The table contains 7 films that contain oxygen. For each crystal it shows the minimum direct gap, electron affinity and ionisation energy, calculated with LDA in CP2K. The crystal structures were relaxed beforehand with a different method, PBE.

| crystal | crystal structure | film | minimum direct gap (eV) | electron affinity (eV) | ionisation energy (eV) |
|---|---|---|---|---|---|
| La2O3(0001) | P-3m1 | 6.2 Å | 3.8 | 2.247 | 6.0 |
| LaOF(110) | half-Heusler | 6.1 Å | 3.6 | 1.234 | 4.7 |
| MgZnO2(010) | Cm | 5.0 Å | 2.0 | 3.972 | 5.9 |
| Cs6IClO2(11-20) | P-6m2 | 16.2 Å | 1.0 | 1.412 | 2.4 |
| LaInCu2O4(010) | C2/m | 5.5 Å | 1.0 | 3.429 | 4.3 |
| ZnO(10-10) | wurtzite | 11.4 Å | 0.9 | 5.354 | 6.2 |
| Ag2O(111) | Pn-3m | 5.6 Å | 0.7 | 5.242 | 5.9 |

When the crystals are compared by electron affinity, those with a larger electron affinity mostly have a smaller minimum direct gap. Compare MgZnO2(010) and Cs6IClO2(11-20). MgZnO2(010) has the larger electron affinity, 3.972 eV against 1.412 eV. Its minimum direct gap, however, is larger: 2.0 eV against 1.0 eV.